# Results for crystals of space group Pmm2: density and effective electron mass

For 7 crystals of space group Pmm2, the density and effective electron mass were calculated with PBEsol, using VASP 6.6.1, and are collected in the table.

```
crystal     density (g/cm³)  electron mass (mₑ)
TiPbBi2O6              7.59                0.55
NbPb2SbO6              7.39                0.50
SrMgZrHfO6             5.66                0.45
ZrHfSn2O8              4.30                0.88
Mg3CdTe3Se             4.22                0.16
MgCdSeS                4.06                0.16
Mg6Te2SeS3             3.03                0.23
```

Where the effective electron mass is larger, the density is usually higher too. One exception is given by ZrHfSn2O8 and NbPb2SbO6, with values of effective electron mass of 0.88 mₑ and 0.50 mₑ and values of density of 4.30 g/cm³ and 7.39 g/cm³. Here the crystal with the larger effective electron mass, ZrHfSn2O8, has the lower density. The highest density in the table is found for TiPbBi2O6 (7.59 g/cm³), the lowest for Mg6Te2SeS3 (3.03 g/cm³). Whether all of these crystals can be made is not shown by calculations of this kind, and some exist only on paper.